**Table of minimum direct gaps: crystals of space group P3m1**

We calculated the minimum direct gaps of 10 crystals of space group P3m1 with GLLB-SC, using GPAW. The results are collected in the table. Before these calculations, all structures were relaxed with r2SCAN. The mean atomic mass column needs no calculation, since it follows from the formula alone.

\begin{tabular}{lrr}
\hline
crystal & mean atomic mass (u) & minimum direct gap (eV) \\
\hline
ZnCdSe2 & 83.9 & 1.51 \\
ZrZnN2 & 46.2 & 4.00 \\
AlInP2 & 50.9 & 2.70 \\
SrMg2AsP & 48.4 & 3.41 \\
Al2InAs3 & 65.6 & 1.74 \\
MgCd2Se3 & 81.0 & 2.03 \\
Zn4TeSeS2 & 66.5 & 0.84 \\
HgPbTe2 & 165.7 & 0.93 \\
MgSnTeSe & 87.4 & 0.82 \\
AlGaSbAs & 73.3 & 0.96 \\
\hline
\end{tabular}

If one sorts the crystals by mean atomic mass, the minimum direct gap mostly moves the other way: a higher mean atomic mass tends to come with a smaller minimum direct gap. One exception is ZnCdSe2. Its mean atomic mass is higher than that of Zn4TeSeS2 (83.9 u against 66.5 u), and still its minimum direct gap, at 1.51 eV, is larger than that of Zn4TeSeS2, at 0.84 eV. No crystal in the table exceeds the minimum direct gap of ZrZnN2, which is 4.00 eV, and none falls below that of MgSnTeSe, which is 0.82 eV. The mean minimum direct gap is 0.86 eV for the 3 crystals that contain tellurium and 2.34 eV for all others.